## Computed Debye temperature, Poisson's ratio and minimum optical phonon frequency of crystals of space group Amm2

For 9 crystals of space group Amm2, the Debye temperature, Poisson's ratio and minimum optical phonon frequency given here were computed with PET-OMat-S, using UPET.

| crystal | elastic Debye temperature (K) | Poisson's ratio | min. optical phonon at Γ (cm⁻¹) |
|---|---|---|---|
| CrCoB2 | 795.3 | 0.264 | 238.4 |
| TaNb4N5 | 707.8 | 0.228 | 107.7 |
| TiNbAl3NiRu4 | 470.1 | 0.292 | 89.2 |
| Ni5RhMo2 | 432.9 | 0.328 | 118.5 |
| CoCu | 397.5 | 0.330 | 92.4 |
| GdScSi2 | 390.2 | 0.241 | 145.9 |
| TiTaNb2Rh4 | 338.5 | 0.350 | 94.5 |
| ZrCo2WO8 | 302.4 | 0.282 | 75.5 |
| Ca2CdPd | 205.4 | 0.308 | 74.3 |

There is a broad tendency for the minimum optical phonon frequency to follow the Debye temperature, so that a higher Debye temperature mostly comes with a higher minimum optical phonon frequency. Compare TiNbAl3NiRu4 with GdScSi2. The former has the higher Debye temperature, 470.1 K against 390.2 K, but its minimum optical phonon frequency is lower, 89.2 cm⁻¹ against 145.9 cm⁻¹. At 238.4 cm⁻¹, the minimum optical phonon frequency of CrCoB2 is the highest listed, whereas that of Ca2CdPd, at 74.3 cm⁻¹, is the lowest.

It should be kept in mind that calculations like these cannot tell whether all of the crystals are realisable, and some have never been made.